Work function and density of states near the Fermi level in films with (100) faces

This table covers 16 films with (100) faces. Its columns give the work function and density of states near the Fermi level. The numbers come from PBEsol calculations run in VASP 6.6.1. The structures used here were not relaxed with the same method. They were relaxed beforehand with PBE.

```
crystal	crystal structure	film	work function (eV)	DOS within 0.2 eV of the Fermi level (states/eV per atom)
CaN2(100)	I4/mmm	5.4 Å	2.639	0.618
RbRuMoAs2(100)	I-4m2	5.8 Å	3.698	1.104
NaAlGe(100)	P4/nmm	6.3 Å	3.712	0.305
ZrTi2O(100)	Cmmm	11.7 Å	3.925	0.993
ZrTiSi2(100)	Pmn2_1	5.6 Å	3.941	0.553
TiSi2(100)	Fddd	4.8 Å	3.949	0.640
Zr2Ni5Pd5Si5Ge3(100)	–	8 Å, Zr at the surface	3.958	0.311
LaIrSi3(100)	I4mm	8.6 Å	4.102	0.478
Ta7V2B6(100)	–	9 Å, V at the surface	4.306	0.644
TaWSi4(100)	Cmmm	9.2 Å	4.328	0.540
Ta2Ni5Pd5Si5Ge3(100)	–	8 Å, Ta at the surface	4.442	0.530
YPt2Si2(100)	P4/nmm	6.3 Å	4.454	0.716
Re2SiGe(100)	P2_1	9.7 Å	4.561	0.707
Pd2SiGe(100)	Pmn2_1	8.7 Å	4.658	0.412
NiPt2Mo(100)	–	9 Å, Ni at the surface	4.952	1.178
V2SO3(100)	–	9 Å, S at the surface	5.891	0.404
```

Let us start with the work function. V2SO3(100) has the largest work function in the table, at 5.891 eV. CaN2(100) has the smallest, at 2.639 eV. Next, compare the density of states near the Fermi level with the work function. In this table, the two show no clear relation.